## Calculated electron affinity, minimum direct gap, mean nearest-neighbour distance and surface energy, films that contain tellurium

The electron affinity, minimum direct gap, mean nearest-neighbour distance and surface energy given here for 10 films that contain tellurium came from PBEsol calculations run in the unnamed plane-wave code.

| crystal | crystal structure | film | electron affinity (eV) | minimum direct gap (eV) | mean nearest-neighbour distance (Å) | surface energy (J/m²) |
|---|---|---|---|---|---|---|
| Cd6TeS5(100) | C2 | 12.6 Å | 4.4 | 1.3 | 2.5077 | 0.418 |
| ZnInAsTe(11-20) | R3m | 10.7 Å | 4.2 | 0.8 | 2.5167 | 0.450 |
| ZnHg3Te2Se2(010) | Cm | 6.6 Å | 4.2 | 0.9 | 2.5656 | 0.217 |
| AlAuTe2(11-20) | P3m1 | 8.8 Å | 4.1 | 1.1 | 2.6254 | −0.018 |
| Ge4Sn2Te3Se3(010) | Cm | 18.8 Å | 4.2 | 0.4 | 2.7049 | 0.328 |
| MgCdTe2(11-20) | P3m1 | 11.4 Å | 3.7 | 1.9 | 2.7577 | 0.287 |
| MgTe(10-10) | NiAs type | 7.2 Å | 4.1 | 1.9 | 2.9039 | 0.466 |
| Pb5Te3Se2(11-20) | R-3m | 4.5 Å | 3.5 | 1.2 | 2.9154 | 0.264 |
| Pb3Te2S(100) | I4/mmm | 8.9 Å | 4.0 | 0.8 | 2.9250 | 0.226 |
| ThSbTe(100) | P4/nmm | 8.8 Å | 3.9 | 0.4 | 3.1143 | 0.822 |

The largest electron affinity in the table belonged to Cd6TeS5(100) (4.4 eV), the smallest to Pb5Te3Se2(11-20) (3.5 eV). In most pairs of crystals, the one with the larger electron affinity had the smaller mean nearest-neighbour distance. Pb3Te2S(100) and MgCdTe2(11-20) did not fit this. The electron affinity of Pb3Te2S(100) was larger (4.0 eV against 3.7 eV), but its mean nearest-neighbour distance, 2.9250 Å, was larger than the 2.7577 Å of MgCdTe2(11-20).